Table of Debye temperature and elastic constant C11 for crystals of three elements

The values in the following table are Debye temperature and elastic constant C11 for 11 crystals of three elements, all computed with PET-MAD-S 1.6 in UPET 0.3.1.

```
crystal                    elastic Debye temperature (K)  C11 (GPa)
K4ZnAs2 (R-3m)                                     194.6         33
YSc2As3 (P4/mmm)                                   404.1        160
NaAgF2 (R-3m)                                      202.3         74
BaZrO3 (cubic perovskite)                          537.1        313
CsMgF3 (cubic perovskite)                          401.7        114
Sc3GaC (Pm-3m)                                     595.1        255
MgAuF3 (cubic perovskite)                          326.8        166
ZnSiO3 (R3c)                                       847.6        526
LaIr3Pb2 (P6/mmm)                                  251.0        222
TaSiC2 (P-4m2)                                     476.5        366
Ca4AlBi (P4mm)                                     231.5         38
```

- ZnSiO3 has the highest Debye temperature here, at 847.6 K, and K4ZnAs2 the lowest, at 194.6 K.
- In most pairs of crystals, the one with the higher Debye temperature also has the higher elastic constant C11.
- For YSc2As3 and LaIr3Pb2 the order is different: YSc2As3 has the higher Debye temperature (404.1 K versus 251.0 K), while its elastic constant C11 (160 GPa) is lower than that of LaIr3Pb2 (222 GPa).